Density and volume per atom across crystals that contain bromine

Here are 13 crystals that contain bromine with their density and volume per atom. These values come from MACE-MPA-0 calculations run in MACE 0.3.16.

| crystal | structure | density (g/cm³) | volume per atom (Å³) |
|---|---|---|---|
| InSnBrO3 | Pmmm | 6.04 | 16.56 |
| CuBr | wurtzite | 5.00 | 23.80 |
| RbBr | CsCl type | 3.74 | 36.73 |
| NbBrO2 | P4/mmm | 4.16 | 20.45 |
| Th2BrN2Cl | P2_1/m | 8.13 | 20.68 |
| Rb4CuPBr3 | P-6m2 | 2.94 | 42.39 |
| Cs4NbBiBr4Cl8 | C2/m | 3.26 | 40.62 |
| K2ReBr6 | Fm-3m | 4.01 | 34.24 |
| BaBrCl | P4/nmm | 4.11 | 34.01 |
| K2ReBr3Cl3 | R3m | 3.56 | 31.63 |
| Ba2CuBrO2 | R-3m | 4.58 | 27.20 |
| In2Tl2IBr2Cl | P4mm | 5.52 | 36.12 |
| LuBi2BrO4 | P4/mmm | 8.82 | 17.33 |

If you sort by density, LuBi2BrO4 comes out on top with 8.82 g/cm³ and Rb4CuPBr3 at the bottom with 2.94 g/cm³. As a rough rule, crystals with a larger volume per atom here tend to have a lower density, though not in every case.

In2Tl2IBr2Cl and NbBrO2 go against the trend. The volume per atom is larger for In2Tl2IBr2Cl (36.12 Å³ versus 20.45 Å³), but the density of In2Tl2IBr2Cl (5.52 g/cm³) is higher than that of NbBrO2 (4.16 g/cm³). Compared with NbBrO2, the crystal In2Tl2IBr2Cl has more volume per atom but also heavier atoms, 120.1 u against 51.2 u on average. Since density is mean atomic mass over volume per atom, the heavier atoms make In2Tl2IBr2Cl the denser one. NbBrO2 and Th2BrN2Cl have nearly the same volume per atom (20.45 Å³ and 20.68 Å³), but their density differs clearly: 4.16 g/cm³ against 8.13 g/cm³.